Data for crystals that contain lead: elastic constant C44, elastic constant C13, shear modulus and Poisson's ratio

Values of elastic constant C44, elastic constant C13, shear modulus and Poisson's ratio are given for 12 crystals that contain lead. They were obtained from PET-MAD-S 1.6+D3(BJ) calculations run in UPET.

<table>
<tr><th>crystal</th><th>C44 (GPa)</th><th>C13 (GPa)</th><th>shear modulus (GPa)</th><th>Poisson's ratio</th></tr>
<tr><td>SrPbI2F2 (R-3m)</td><td>1.81</td><td>8.61</td><td>7.64</td><td>0.339</td></tr>
<tr><td>TiPbCl6 (R3)</td><td>6.01</td><td>6.78</td><td>5.00</td><td>0.335</td></tr>
<tr><td>CaPbF4 (R-3m)</td><td>34.38</td><td>60.25</td><td>29.99</td><td>0.332</td></tr>
<tr><td>MgPb2Br6 (P-31m)</td><td>21.14</td><td>27.68</td><td>13.16</td><td>0.325</td></tr>
<tr><td>CaPb3I8 (P-3m1)</td><td>4.91</td><td>8.16</td><td>6.37</td><td>0.288</td></tr>
<tr><td>ZnPbSe2 (R3m)</td><td>5.20</td><td>8.35</td><td>12.21</td><td>0.283</td></tr>
<tr><td>ZnPbTeSe (R3m)</td><td>6.07</td><td>8.94</td><td>11.83</td><td>0.282</td></tr>
<tr><td>Ba2SnPbF8 (P4mm)</td><td>19.13</td><td>29.92</td><td>20.31</td><td>0.282</td></tr>
<tr><td>BaPbF4 (P4/nmm)</td><td>14.12</td><td>23.87</td><td>16.23</td><td>0.274</td></tr>
<tr><td>PbTiO3 (P4mm)</td><td>56.55</td><td>69.95</td><td>49.17</td><td>0.251</td></tr>
<tr><td>GePbC2 (P-4m2)</td><td>108.36</td><td>91.07</td><td>85.14</td><td>0.232</td></tr>
<tr><td>Si4PbC5 (I-4m2)</td><td>163.09</td><td>121.24</td><td>139.12</td><td>0.206</td></tr>
</table>

A higher shear modulus mostly goes with a higher elastic constant C13 in these crystals. Counter to this, ZnPbSe2 combines a higher shear modulus than SrPbI2F2 (12.21 GPa against 7.64 GPa) with a lower elastic constant C13 (8.35 GPa against 8.61 GPa). The shear modulus ranges from 5.00 GPa for TiPbCl6 to 139.12 GPa for Si4PbC5.